### Maximum gap near the Fermi level, defect formation energy, maximum shift of a host atom and outward shift of the neighbours computed for sulfur vacancies in crystals that contain sulfur

We calculated the maximum gap near the Fermi level, defect formation energy, maximum shift of a host atom and outward shift of the neighbours of 16 sulfur vacancies in crystals that contain sulfur with r2SCAN+D3(BJ), using the unnamed plane-wave code. The results are listed below.

```
crystal     crystal structure                                                                 defect  max. gap near the Fermi level (eV)  defect formation energy (eV)  max. shift of a host atom (Å)  mean outward shift of neighbours (Å)
Zn2SeS                   P3m1                                            S vacancy, cell of 35 atoms                               1.901                          4.37                           0.76                                  −0.3
MgZnCd2S4                P3m1                    S vacancy (next to 3 Cd and 1 Zn), cell of 31 atoms                               1.866                          3.02                           0.50                                  −0.3
AlGa7Se5S3               P3m1                              S vacancy (site 2 of 3), cell of 47 atoms                               0.627                          3.71                           0.25                                  −0.2
GaInSeS                 P-6m2                                            S vacancy, cell of 31 atoms                               0.569                          2.63                           0.23                                  −0.2
Al4TeSeS2                P3m1                              S vacancy (site 2 of 2), cell of 71 atoms                               0.522                          4.50                           0.17                                  −0.2
Al4Se3S                  P3m1                                            S vacancy, cell of 31 atoms                               0.750                          4.43                           0.12                                  −0.1
WMoSe2S2                   Pm                              S vacancy (site 2 of 4), cell of 23 atoms                               0.544                          3.64                           0.07                                   0.0
WSeS                    P-6m2                              S vacancy (site 2 of 2), cell of 47 atoms                               0.395                          3.87                           0.04                                   0.0
WS2                  P6_3/mmc  S vacancy, +2.4% biaxial strain in the (0001) plane, cell of 23 atoms                               0.316                          2.38                           0.04                                   0.0
WMo3S8                   Imm2                              S vacancy (site 3 of 4), cell of 23 atoms                               0.336                          3.45                           0.04                                   0.0
Mo4Se5S3                   Cm                              S vacancy (site 3 of 3), cell of 23 atoms                               0.304                          3.56                           0.08                                   0.0
Mo4TeSe4S3                 Pm                              S vacancy (site 3 of 3), cell of 23 atoms                               0.221                          3.67                           0.08                                   0.0
MoSeS                    Pnma                                            S vacancy, cell of 23 atoms                               0.287                          3.58                           0.05                                   0.0
WMoS4                      Pm                              S vacancy (site 2 of 4), cell of 35 atoms                               0.599                          3.35                           0.10                                   0.0
WMo2S6                      –                                     S vacancy, sheet, cell of 35 atoms                               1.187                          3.17                           0.09                                   0.0
Hf2SnSe3S3               P3m1                              S vacancy (site 2 of 3), cell of 62 atoms                               0.598                          2.28                           0.57                                   0.1
```

The maximum gap near the Fermi level and the maximum shift of a host atom tend to rise together: a larger maximum gap near the Fermi level usually comes with a larger maximum shift of a host atom. The S vacancy in WSeS and the S vacancy in Mo4TeSe4S3 go against this tendency. The S vacancy in WSeS has the larger maximum gap near the Fermi level (0.395 eV against 0.221 eV), yet its maximum shift of a host atom is smaller: 0.04 Å against 0.08 Å.

Also compare the S vacancy in WMo2S6 with the S vacancy in GaInSeS. Although the maximum gap near the Fermi level of the S vacancy in WMo2S6 is larger (1.187 eV versus 0.569 eV), its maximum shift of a host atom is smaller (0.09 Å versus 0.23 Å). The maximum gap near the Fermi level is largest for the S vacancy in Zn2SeS, at 1.901 eV, and smallest for the S vacancy in Mo4TeSe4S3, at 0.221 eV. Similar maximum gaps near the Fermi level do not guarantee similar maximum shifts of a host atom: the S vacancy in WMoS4 has 0.599 eV and 0.10 Å, the S vacancy in Hf2SnSe3S3 has 0.598 eV and 0.57 Å. Each defect is neutral, and its energy is taken relative to the pure elements, with which atoms are exchanged.